Results for crystals of space group Pna2_1 that contain nitrogen: lattice parameter b and lattice parameter c

Below are calculated values for 8 crystals of space group Pna2_1 that contain nitrogen. The table gives the lattice parameter b and lattice parameter c, computed with PET-MAD-S 1.6 in UPET.

| crystal | b (Å) | c (Å) |
|---|---|---|
| ScInN2 | 7.1015 | 5.48 |
| BeSiN2 | 5.7327 | 4.67 |
| ZnSnN2 | 6.7384 | 5.47 |
| MgSiN2 | 6.4539 | 4.99 |
| InAlN2 | 6.6464 | 5.36 |
| MgGeN2 | 6.5927 | 5.18 |
| ZnSiN2 | 6.2600 | 5.02 |
| ZnGeN2 | 6.4208 | 5.19 |

The lattice parameter c and the lattice parameter b tend to rise together. A larger lattice parameter c usually comes with a larger lattice parameter b. ZnSiN2 and MgSiN2 go against this. ZnSiN2 has a larger lattice parameter c (5.02 Å against 4.99 Å), yet its lattice parameter b is smaller (6.2600 Å against 6.4539 Å).

Of the crystals in the table, 3 contain silicon. They average 6.1489 Å in lattice parameter b. The remaining crystals average 6.7000 Å. Consider the series ZnSiN2 6.2600 Å, ZnGeN2 6.4208 Å, ZnSnN2 6.7384 Å. One element moves down its group, and the lattice parameter b goes up each time. ScInN2 has the largest lattice parameter b in the table, 7.1015 Å. BeSiN2 has the smallest, 5.7327 Å.